Crystals of space group F-43m, calculated band gap, volume per atom and electronic permittivity

For 12 crystals of space group F-43m, the band gap, volume per atom and electronic permittivity given below were calculated with r2SCAN, using the unnamed plane-wave code. The mean atomic mass is not a result of the calculations. It follows from the chemical formula. Calculations of this kind do not establish whether all of these crystals can be synthesized, and some of them exist only hypothetically.

| crystal | band gap (eV) | mean atomic mass (u) | volume per atom (Å³) | electronic relative permittivity |
|---|---|---|---|---|
| CaSO4 | 5.72 | 23 | 25.422 | 1.8 |
| HfSiO4 | 5.35 | 45 | 22.952 | 2.2 |
| Na4WMoO8 | 4.96 | 36 | 13.360 | 2.8 |
| TiGeO4 | 4.87 | 31 | 22.540 | 2.5 |
| Mg4SiSnO8 | 3.96 | 27 | 10.378 | 3.2 |
| BaCaScTaO6 | 3.68 | 50 | 13.422 | 4.4 |
| CsRbSnCl6 | 3.12 | 61 | 30.691 | 2.7 |
| BaSrZrTiO6 | 2.86 | 46 | 13.395 | 5.0 |
| Zn4SiSnO8 | 2.05 | 38 | 10.626 | 4.1 |
| Al2AsP | 1.78 | 40 | 21.685 | 7.7 |
| CsKAgSbCl6 | 1.61 | 61 | 30.221 | 4.0 |
| BaSrZrPdO6 | 1.59 | 52 | 13.386 | 6.1 |

The table shows a tendency for the electronic permittivity and the band gap to vary in opposite directions. BaSrZrTiO6 and CsKAgSbCl6 are one exception. BaSrZrTiO6 has the higher electronic permittivity of the two, 5.0 compared with 4.0, while its band gap, 2.86 eV, is larger than that of CsKAgSbCl6, 1.61 eV. Among the crystals, the 3 that contain barium average 5.2 in electronic permittivity, against 3.4 for the remainder.